# Calculated energy above the bulk and ionisation energy of sheets that contain chlorine

Calculations with r2SCAN+rVV10 in the unnamed code were made for 6 sheets that contain chlorine, and the energy above the bulk and ionisation energy obtained from them are listed below.

```
crystal             form  energy above the bulk (J/m²)  ionisation energy (eV)
CrCl3       single layer                           0.2                     7.4
LiBiBr2Cl2      5 layers                           0.2                     7.0
MnCl3           2 layers                           0.2                     7.0
CoCl2           4 layers                           0.2                     6.9
CrClO           2 layers                           0.2                     6.4
Sc2CCl2         3 layers                           0.3                     6.1
```

The highest ionisation energy in the table was that of CrCl3, 7.4 eV, and the lowest was that of Sc2CCl2, 6.1 eV. The ionisation energy and the energy above the bulk largely ran against each other: a higher ionisation energy usually came with a lower energy above the bulk.